### Crystals that contain copper and their calculated volume per atom and formation energy

For 10 crystals that contain copper, the volume per atom and formation energy given below were calculated at the r2SCAN+rVV10+SOC level using the unnamed plane-wave code.

| crystal | structure | volume per atom (Å³) | formation energy (eV/atom) |
|---|---|---|---|
| GaCuTe2 | I-42d | 26.93 | −0.3113 |
| Zr10CuAuSn6 | P-31m | 21.24 | −0.6717 |
| GaCuTeS | Cc | 22.31 | −0.5035 |
| Ga2Cu2TeS3 | C2 | 20.30 | −0.6154 |
| LaCuAuGe2 | I-4m2 | 19.21 | −0.6411 |
| Zr5CuSn3 | P6_3/mcm | 20.91 | −0.6389 |
| Ga2Cu2Te3S | C2 | 24.56 | −0.3972 |
| Cu2AgSn | P-6m2 | 17.43 | 0.2192 |
| GaCuS2 | I-42d | 18.38 | −0.7708 |
| CuAu3 | Pmm2 | 15.86 | 0.0119 |

The formation energy and the volume per atom of these crystals do not appear to be related in any systematic way. The 4 crystals that contain tellurium have a mean volume per atom of 23.52 Å³, compared with 18.84 Å³ for the rest. The volume per atom ranges from 15.86 Å³ for CuAu3 to 26.93 Å³ for GaCuTe2.